This page collects 9 crystals that contain titanium together with their density and volume per atom, which we calculated with r2SCAN using VASP 6.6.1. Unlike the other columns, the mean atomic mass comes straight from the formula rather than from the calculations.

| crystal | structure | mean atomic mass (u) | density (g/cm³) | volume per atom (Å³) |
|---|---|---|---|---|
| TiCu2Se3 | Imm2 | 69 | 5.24 | 21.75 |
| Zr2HfTiSi8 | Amm2 | 53 | 5.48 | 16.00 |
| TiTaWMo | Pmmn | 127 | 12.88 | 16.39 |
| Ti3TaW4 | Cmmm | 132 | 13.40 | 16.41 |
| Hf2TiNbO8 | Cm | 52 | 6.62 | 13.09 |
| BaTiO3 | P6_3/mmc | 47 | 5.27 | 14.69 |
| TiMn2 | P6_3/mmc | 53 | 7.09 | 12.32 |
| HfTi3O8 | I-42m | 38 | 6.13 | 10.16 |
| Ti2Ta2AlRu5 | Amm2 | 99 | 11.12 | 14.79 |

On the whole, the volume per atom follows the mean atomic mass: where the mean atomic mass is higher, the volume per atom tends to be larger too. One exception to this is TiTaWMo, which has a higher mean atomic mass than TiCu2Se3 (127 u against 69 u), yet its volume per atom of 16.39 Å³ is smaller than the 21.75 Å³ of TiCu2Se3. If we separate out the 3 crystals that contain oxygen, their mean volume per atom is 12.65 Å³, against 16.28 Å³ for the remainder of the table.